# Calculated mean nearest-neighbour distance, Debye temperature and density for crystals that contain niobium

Using MACE and MACE-MPA-0, the mean nearest-neighbour distance, Debye temperature and density were calculated for 12 crystals that contain niobium, as listed in the table below. Not every crystal here has necessarily been made. Calculations like these cannot tell which ones can be, and some exist only on paper.

```
crystal    structure  mean nearest-neighbour distance (Å)  elastic Debye temperature (K)  density (g/cm³)
ZrNbPb2O6       I4mm                                 2.11                            259             7.80
TaNbW4          Cmme                                 2.75                            343            16.68
TaNbRuW        F-43m                                 2.77                            370            14.18
NbMo        I4_1/amd                                 2.79                            370             9.35
TaNb3Cr8        P3m1                                 2.58                            387             8.61
Ta4NbW3C4         Pm                                 2.15                            392            14.74
NbAlWC        P6_3mc                                 2.29                            442             9.49
Y2TaNbO8          C2                                 1.98                            450             6.29
Ba2LuNbO6      Fm-3m                                 2.24                            456             7.02
TaNb3O8         C2/m                                 2.02                            478             6.67
HfNb3O8         Imm2                                 2.03                            496             6.51
ScNbGe2O8        I-4                                 1.85                            555             5.47
```

In general, where the Debye temperature is higher, the density is lower, with some exceptions. It does not hold for Ta4NbW3C4 and ZrNbPb2O6. Here the crystal with the higher Debye temperature, Ta4NbW3C4 (392 K against 259 K), is also the one whose density is higher (14.74 g/cm³ against 7.80 g/cm³). TaNb3Cr8 and Ta4NbW3C4 have nearly the same Debye temperature (387 K and 392 K) but clearly different densities (8.61 g/cm³ and 14.74 g/cm³). ScNbGe2O8 has the highest Debye temperature in the table, at 555 K, and ZrNbPb2O6 the lowest, at 259 K.